Calculations with PBE in VASP 6.6.1 give the volumes per atom for the 7 crystals with the cubic Laves structure that contain chlorine in the table below. Unlike the other columns, the mean atomic mass needs no calculation of this kind, since the formula alone fixes it.

```
crystal  volume per atom (Å³)  mean atomic mass (u)
Ti2Cl                   19.53                  43.7
Ni2Cl                   14.56                  50.9
Cu2Cl                   15.67                  54.2
In2Cl                   29.93                  88.4
W2Cl                    18.79                 134.4
Tl2Cl                   33.26                 148.1
Pb2Cl                   32.13                 149.9
```

As a rule of thumb, a larger volume per atom goes with a higher mean atomic mass in this table, with some exceptions. Ti2Cl and Cu2Cl go against the tendency. Although the volume per atom of Ti2Cl is larger (19.53 Å³ versus 15.67 Å³), its mean atomic mass is lower than that of Cu2Cl (43.7 u versus 54.2 u). Of all the crystals in the table, Tl2Cl has the largest volume per atom, 33.26 Å³, and Ni2Cl the smallest, 14.56 Å³.